Listed below are the electron affinity and ionisation energy of 8 sheets that contain tin. The values were calculated with GPAW 26.7.0 at the PBE0@PBE level. All calculations were carried out on structures previously relaxed with PBE.

```
crystal  electron affinity (eV)  ionisation energy (eV)
MgSnO2                    2.329                   6.034
PtSnSe4                   4.243                   6.420
SnI2                      3.401                   6.803
SnSe2                     4.797                   6.889
Sn2Se3S                   4.836                   6.926
Sn2SeS3                   4.748                   7.409
ZrSn3S8                   5.274                   7.610
SnS2                      4.666                   7.750
```

The upper end of the ionisation energy range is occupied by SnS2 (7.750 eV) and the lower end by MgSnO2 (6.034 eV). A broad positive correlation between electron affinity and ionisation energy is observed, with a larger electron affinity mostly going together with a higher ionisation energy. This tendency is not followed by Sn2Se3S and SnS2. Although the electron affinity of Sn2Se3S is larger (4.836 eV against 4.666 eV), its ionisation energy of 6.926 eV is lower than the 7.750 eV of SnS2. When the crystals are divided according to whether they contain sulfur, mean ionisation energies of 7.424 eV (for the 4 that do) and 6.537 eV (for the others) are obtained.